Crystals that contain tungsten and their c-axis Drude plasma energy, c-axis product of resistivity and mean free path, formation energy and Fermi velocity

We calculated the c-axis Drude plasma energy, c-axis product of resistivity and mean free path, formation energy and Fermi velocity of 10 crystals that contain tungsten with r2SCAN in the unnamed code. The results are collected in the table below.

```json
[
  {"crystal": "TaW2", "structure": "I4/mmm", "c-axis Drude plasma energy (eV)": 6.1, "c-axis product of resistivity and mean free path (×10⁻¹⁶ Ω m²)": 11.65, "formation energy (eV/atom)": -0.1185, "mean Fermi velocity (×10⁵ m/s)": 7.883},
  {"crystal": "WP", "structure": "NiAs type", "c-axis Drude plasma energy (eV)": 7.3, "c-axis product of resistivity and mean free path (×10⁻¹⁶ Ω m²)": 7.14, "formation energy (eV/atom)": -0.3464, "mean Fermi velocity (×10⁵ m/s)": 7.228},
  {"crystal": "Al2PtW", "structure": "P4/mmm", "c-axis Drude plasma energy (eV)": 7.2, "c-axis product of resistivity and mean free path (×10⁻¹⁶ Ω m²)": 7.43, "formation energy (eV/atom)": -0.4511, "mean Fermi velocity (×10⁵ m/s)": 7.028},
  {"crystal": "PtWMo2", "structure": "P4/mmm", "c-axis Drude plasma energy (eV)": 7.9, "c-axis product of resistivity and mean free path (×10⁻¹⁶ Ω m²)": 5.46, "formation energy (eV/atom)": -0.0475, "mean Fermi velocity (×10⁵ m/s)": 6.262},
  {"crystal": "CoW", "structure": "P4/mmm", "c-axis Drude plasma energy (eV)": 5.6, "c-axis product of resistivity and mean free path (×10⁻¹⁶ Ω m²)": 9.44, "formation energy (eV/atom)": 0.1872, "mean Fermi velocity (×10⁵ m/s)": 6.029},
  {"crystal": "CuIr2W", "structure": "P4/mmm", "c-axis Drude plasma energy (eV)": 6.2, "c-axis product of resistivity and mean free path (×10⁻¹⁶ Ω m²)": 8.60, "formation energy (eV/atom)": -0.1146, "mean Fermi velocity (×10⁵ m/s)": 5.501},
  {"crystal": "TiWN", "structure": "P3m1", "c-axis Drude plasma energy (eV)": 5.8, "c-axis product of resistivity and mean free path (×10⁻¹⁶ Ω m²)": 9.14, "formation energy (eV/atom)": -0.8532, "mean Fermi velocity (×10⁵ m/s)": 5.468},
  {"crystal": "TiWN", "structure": "R3m", "c-axis Drude plasma energy (eV)": 4.9, "c-axis product of resistivity and mean free path (×10⁻¹⁶ Ω m²)": 9.27, "formation energy (eV/atom)": -0.7766, "mean Fermi velocity (×10⁵ m/s)": 4.086},
  {"crystal": "TaWSiC", "structure": "P3m1", "c-axis Drude plasma energy (eV)": 4.2, "c-axis product of resistivity and mean free path (×10⁻¹⁶ Ω m²)": 11.84, "formation energy (eV/atom)": -0.1531, "mean Fermi velocity (×10⁵ m/s)": 3.362},
  {"crystal": "TiCuRhW", "structure": "P4mm", "c-axis Drude plasma energy (eV)": 2.9, "c-axis product of resistivity and mean free path (×10⁻¹⁶ Ω m²)": 20.91, "formation energy (eV/atom)": -0.1553, "mean Fermi velocity (×10⁵ m/s)": 2.844}
]
```

Knowing the formation energy of a crystal in this table does not tell us much about its Fermi velocity. If we take the 3 crystals that contain titanium, their average formation energy is -0.5950 eV/atom. The remaining crystals average -0.1491 eV/atom. Among these crystals, the formation energy ranges from -0.8532 eV/atom for TiWN (P3m1) to 0.1872 eV/atom for CoW.